Below, 10 films with (100) faces that contain germanium are compared by their work function and density of states near the Fermi level. Every entry is a calculated result, obtained with r2SCAN in the unnamed plane-wave code.

| crystal | crystal structure | film | work function (eV) | DOS within 0.2 eV of the Fermi level (states/eV per atom) |
|---|---|---|---|---|
| BaMgAgGe2(100) | I-4m2 | 9.0 Å | 3.3 | 0.4 |
| TiSiGe(100) | C2/c | 8.5 Å | 4.3 | 0.4 |
| NiGe(100) | – | 8 Å, Ge at the surface | 4.8 | 0.5 |
| Ta2Ni5Pd5Si5Ge3(100) | – | 8 Å, Ta at the surface | 4.4 | 0.5 |
| MoSiGe(100) | I4mm | 11.5 Å | 4.8 | 0.5 |
| Hf2SiGe3(100) | – | 8 Å, Si at the surface | 4.6 | 0.6 |
| WMo3Si2Ge2(100) | – | 10 Å, W at the surface | 4.4 | 0.6 |
| NiPtGe(100) | Pmmn | 7.0 Å | 4.9 | 0.7 |
| Ti2NiIrGe2(100) | Pmn2_1 | 3.9 Å | 4.6 | 0.8 |
| LaCo2Ge2(100) | I4/mmm | 6.0 Å | 3.8 | 0.9 |

In this table, the density of states near the Fermi level and the work function show no clear relation.